Results for films with (11-20) faces: surface energy and mean nearest-neighbour distance

Here you find 10 films with (11-20) faces, each with its surface energy and mean nearest-neighbour distance. These numbers come from SevenNet-l3i5 calculations run in SevenNet 0.13.0.

| crystal | crystal structure | film | surface energy (J/m²) | mean nearest-neighbour distance (Å) |
|---|---|---|---|---|
| NiTe(11-20) | NiAs type | 4.0 Å | 0.30 | 2.49 |
| CdO(11-20) | wurtzite | 3.6 Å | 0.63 | 2.13 |
| BaHgO2(11-20) | R-3m | 4.2 Å | 0.29 | 2.12 |
| Ga2PN(11-20) | P3m1 | 7.0 Å | 0.26 | 2.00 |
| SrAl2GaAs(11-20) | P3m1 | 4.2 Å | 0.52 | 2.64 |
| Hf2SN2(11-20) | P6_3/mmc | 3.6 Å | 1.16 | 2.12 |
| Co3Ru4(11-20) | R-3m | 5.2 Å | 3.19 | 2.30 |
| CaZrNi2Sb2(11-20) | R3m | 6.5 Å | 1.03 | 2.61 |
| LaCuO2(11-20) | R-3m | 9.5 Å | 0.71 | 1.94 |
| NaS(11-20) | P6_3/mmc | 11.3 Å | 0.36 | 2.48 |

Looking at the surface energy column, the values range from 0.26 J/m² for Ga2PN(11-20) up to 3.19 J/m² for Co3Ru4(11-20). In this table, the mean nearest-neighbour distance and the surface energy show no clear relation.